Films with (110) faces that contain sulfur, ionisation energy, mean nearest-neighbour distance, band gap and electron affinity

This entry collects ionisation energy, mean nearest-neighbour distance, band gap and electron affinity of 13 films with (110) faces that contain sulfur. We calculated everything with r2SCAN, using VASP.

| crystal | crystal structure | film | ionisation energy (eV) | mean nearest-neighbour distance (Å) | band gap (eV) | electron affinity (eV) |
|---|---|---|---|---|---|---|
| Ba2MgSO6(110) | Fm-3m | 11.0 Å | 5.2 | 1.94 | 1.745 | 3.42 |
| Zn3SO2(110) | Cmc2_1 | 5.1 Å | 6.5 | 1.97 | 2.460 | 4.05 |
| BeS(110) | zinc blende | 20.7 Å | 6.7 | 2.09 | 3.347 | 3.38 |
| GaCuS2(110) | I-42d | 3.8 Å | 5.9 | 2.21 | 2.624 | 3.31 |
| AlCuS2(110) | I-42d | 5.6 Å | 5.8 | 2.21 | 1.333 | 4.51 |
| LaSO(110) | Cmce | 10.7 Å | 3.8 | 2.22 | 2.192 | 1.62 |
| AgGaS2(110) | I-42d | 12.0 Å | 6.2 | 2.31 | 2.061 | 4.16 |
| Li2S(110) | antifluorite | 10.1 Å | 5.7 | 2.41 | 3.994 | 1.67 |
| CdS(110) | zinc blende | 8.2 Å | 6.3 | 2.49 | 2.090 | 4.17 |
| CdHgS2(110) | Pmn2_1 | 14.6 Å | 6.0 | 2.50 | 1.226 | 4.73 |
| Cd3SeS2(110) | Cmc2_1 | 12.6 Å | 6.3 | 2.53 | 1.957 | 4.30 |
| Ba2S3(110) | I4_1md | 6.2 Å | 4.1 | 2.66 | 2.047 | 2.10 |
| PbS(110) | rock salt | 10.4 Å | 4.4 | 2.86 | 0.251 | 4.19 |

The electron affinity of CdHgS2(110) is largest in the table at 4.73 eV, while that of LaSO(110) is smallest at 1.62 eV. There is a general tendency for a larger band gap to come with a smaller electron affinity. Not every pair follows it. For Zn3SO2(110) the band gap is 2.460 eV and for Ba2S3(110) it is 2.047 eV, but the electron affinity of Zn3SO2(110) (4.05 eV) is larger than that of Ba2S3(110) (2.10 eV). AgGaS2(110) and Ba2S3(110) have nearly the same band gap (2.061 eV and 2.047 eV) but clearly different electron affinities: 4.16 eV and 2.10 eV. Among the crystals, 3 contain cadmium. Their mean electron affinity is 4.40 eV, against 3.24 eV for the remaining ones.